## Table of density of states near the Fermi level and maximum zone-centre phonon frequency without LO shift: crystals that contain thorium

For 11 crystals that contain thorium, the density of states near the Fermi level and maximum zone-centre phonon frequency without LO shift were calculated with PBEsol using the unnamed code, and the table gives the results.

| crystal | structure | DOS within 0.2 eV of the Fermi level (states/eV per atom) | max. phonon at Γ, no LO shift (cm⁻¹) |
|---|---|---|---|
| ThB6 | Pm-3m | 0.226 | 1356 |
| ThRh2 | P6_3/mmc | 0.262 | 155 |
| ThOs2B2 | Fddd | 0.312 | 821 |
| ThSi | P6_3/mmc | 0.417 | 258 |
| ThCu2H2 | P6/mmm | 0.507 | 968 |
| ThRh2Si2 | I4/mmm | 0.513 | 415 |
| Th3Ge2 | P4/mbm | 0.834 | 192 |
| ThTe | rock salt | 0.857 | 160 |
| ThV2H2 | P6/mmm | 0.904 | 1038 |
| ThNi2 | P6/mmm | 1.130 | 243 |
| ThFe2 | cubic Laves | 1.334 | 257 |

At 1356 cm⁻¹, the maximum zone-centre phonon frequency without LO shift of ThB6 is the highest in the set, and at 155 cm⁻¹, that of ThRh2 is the lowest. Sorting by the maximum zone-centre phonon frequency without LO shift leaves the density of states near the Fermi level without a clear pattern.